**Data on crystals of space group Im-3m: density and volume per atom**

The table below lists the density and volume per atom of 13 crystals of space group Im-3m, all calculated with PBE in VASP 6.6.1.

| crystal | density (g/cm³) | volume per atom (Å³) |
|---|---|---|
| LiH3 | 0.748 | 5.53 |
| Be6S | 1.424 | 14.35 |
| Li5Ti3 | 2.231 | 16.59 |
| Cs3B | 2.819 | 60.31 |
| Al6Ir | 3.263 | 25.74 |
| LiY3 | 3.737 | 30.40 |
| SiTe3 | 5.788 | 29.47 |
| Nb3B5 | 6.372 | 10.84 |
| Sn4H | 6.587 | 23.99 |
| Ho4Ti | 7.195 | 32.66 |
| Tl4Br | 7.414 | 40.20 |
| Al4CoRu3 | 7.425 | 13.14 |
| Li5Au3 | 8.476 | 15.32 |

At one end of the range stands Cs3B, whose volume per atom of 60.31 Å³ is the largest in the table, and at the other end LiH3, with 5.53 Å³. No consistent pattern links the density to the volume per atom among the crystals listed. Dividing the mean atomic mass, in u, by the volume per atom, in Å³, and multiplying by 1.6605 yields the density in g/cm³. Tl4Br and Al4CoRu3 have nearly the same density, 7.414 g/cm³ and 7.425 g/cm³, but clearly different values of the volume per atom, 40.20 Å³ and 13.14 Å³.